**Table of change in volume per atom and distance to the site's neighbours for point defects in crystals that contain oxygen**

16 point defects in crystals that contain oxygen with their change in volume per atom and distance to the site's neighbours, calculated with SevenNet-0 in SevenNet 0.13.0.

```
crystal,crystal structure,defect,change in volume (%),mean distance to neighbours (Å)
WO3,P6/mmm,3.7% Si,4.278,1.69
TiSnPb2O6,I4mm,16.7% F,6.616,2.23
ZrO2,P2_1/c,25% Nb,-1.752,2.15
Na6BrClO2,Fm-3m,"Se-doped, cell of 40 atoms",1.552,3.14
RbLaO2,R-3m,"S-doped, cell of 28 atoms",4.271,2.90
SrWO4,I4_1/a,"N-doped, cell of 24 atoms",1.000,1.80
TiSiO4,C2,12.5% N,2.948,1.77
MnSO4,Cmcm,12.5% N,-3.667,1.58
AlInCu2O4,R-3m,"Cd-doped, cell of 32 atoms",-0.016,2.25
LiNbO3,R-3,"H-doped, cell of 40 atoms",-0.220,2.32
Sc2ZnSnO6,R3,"V-doped, cell of 40 atoms",-1.338,1.99
Mg2AlGa3O8,Cm,6.25% F,2.510,2.18
HfO2,I4_1/amd,"Sc-doped, cell of 30 atoms",0.135,2.12
Nb4O5,P4_2/nmc,2.5% N,0.028,2.15
Mg2Zn2CdO5,R3m,25% Mn,1.527,2.07
SrTiO3,cubic perovskite,"Ge-doped, cell of 40 atoms",-0.909,1.93
```

Distance to the site's neighbours ranges from 1.58 Å for MnSO4 with 12.5% N to 3.14 Å for Se-doped Na6BrClO2. Distance to the site's neighbours shows no clear dependence on change in volume per atom among these crystals. Se-doped Na6BrClO2 and Mg2Zn2CdO5 with 25% Mn have nearly the same change in volume per atom (1.552 %, 1.527 %) but clearly different distance to the site's neighbours (3.14 Å, 2.07 Å).